For 12 films that contain fluorine, the table reports the ionisation energy, electron affinity and band gap, computed at the PBEsol level in Quantum ESPRESSO. The crystal structures were relaxed beforehand with PBE.

| crystal | crystal structure | film | ionisation energy (eV) | electron affinity (eV) | band gap (eV) |
|---|---|---|---|---|---|
| Sr4N2ClF(11-20) | – | 8 Å, Cl at the surface | 2.552 | 1.780 | 0.8 |
| Sr4BrN2F(11-20) | – | 8 Å, Br at the surface | 2.846 | 2.051 | 0.8 |
| BaCdSbF(100) | P4/nmm | 9.3 Å | 3.266 | 2.456 | 0.8 |
| Sr4HN2F(11-20) | – | 8 Å, H at the surface | 2.435 | 1.451 | 1.0 |
| LiAgF2(110) | I-42d | 9.2 Å | 6.257 | 4.480 | 1.8 |
| HfNF(100) | Pmn2_1 | 6.6 Å | 4.934 | 2.769 | 2.2 |
| LaOF(110) | half-Heusler | 10.2 Å | 4.786 | 1.065 | 3.7 |
| BaSrF4(11-20) | R-3m | 6.4 Å | 6.211 | 0.948 | 5.3 |
| KF(001) | rock salt | 13.6 Å | 6.029 | 0.753 | 5.3 |
| RbAlF4(100) | P4/mbm | 10.4 Å | 7.414 | 1.467 | 5.9 |
| MgF2(001) | rutile | 10.8 Å | 7.881 | 1.836 | 6.0 |
| SrF2(111) | fluorite | 6.8 Å | 7.681 | 1.426 | 6.3 |

As a tendency, the band gap is larger for crystals whose ionisation energy is higher. One case that departs from this is Sr4BrN2F(11-20), whose ionisation energy of 2.846 eV exceeds the 2.435 eV of Sr4HN2F(11-20), while its band gap of 0.8 eV is smaller than the 1.0 eV of Sr4HN2F(11-20). A second departure from the tendency appears in the comparison of LiAgF2(110) with LaOF(110). Here LiAgF2(110) has the higher ionisation energy (6.257 eV versus 4.786 eV), whereas its band gap, 1.8 eV, is smaller than the 3.7 eV computed for LaOF(110). Separating the 4 crystals that contain nitrogen from the others gives mean values of the band gap of 1.2 eV and 4.4 eV, respectively.